**Point defects in crystals that contain copper compared by distance to the site's neighbours and change in volume per atom**

Here we look at 8 point defects in crystals that contain copper. For each one, the distance to the site's neighbours and change in volume per atom were computed with MACE-MPA-0+D3(BJ), using MACE, and the results are collected in the table.

```
crystal    crystal structure                      defect  mean distance to neighbours (Å)  change in volume (%)
MgCuO2                P2_1/m                     6.25% N                             2.11                   0.6
Cu2AgPS4               I-42m  Mn-doped, cell of 32 atoms                             2.36                   1.2
CuSeCN                   R3m  As-doped, cell of 32 atoms                             1.87                  -0.4
Ga2InCuO4              P-6m2   F-doped, cell of 32 atoms                             2.13                   2.2
CuH2SO5                  P-1                        5% N                             1.48                  -0.2
GaCuSe2                I-42d   V-doped, cell of 40 atoms                             2.48                   0.8
CuInS2              P6_3/mmc  Ni-doped, cell of 32 atoms                             2.08                  -0.2
CuBiSCl2                Cmcm   I-doped, cell of 30 atoms                             2.69                   3.6
```

Of all the crystals listed, I-doped CuBiSCl2 has the largest distance to the site's neighbours and CuH2SO5 with 5% N the smallest distance to the site's neighbours, with 2.69 Å and 1.48 Å. A crystal with a larger change in volume per atom will, more often than not, also have a larger distance to the site's neighbours. F-doped Ga2InCuO4 and V-doped GaCuSe2 run against this tendency. F-doped Ga2InCuO4 has the larger change in volume per atom of the two (2.2 % and 0.8 %), while its distance to the site's neighbours is smaller (2.13 Å and 2.48 Å). Splitting the table helps here. Crystals that contain oxygen, 3 in all, average 1.91 Å in distance to the site's neighbours, and the rest average 2.30 Å.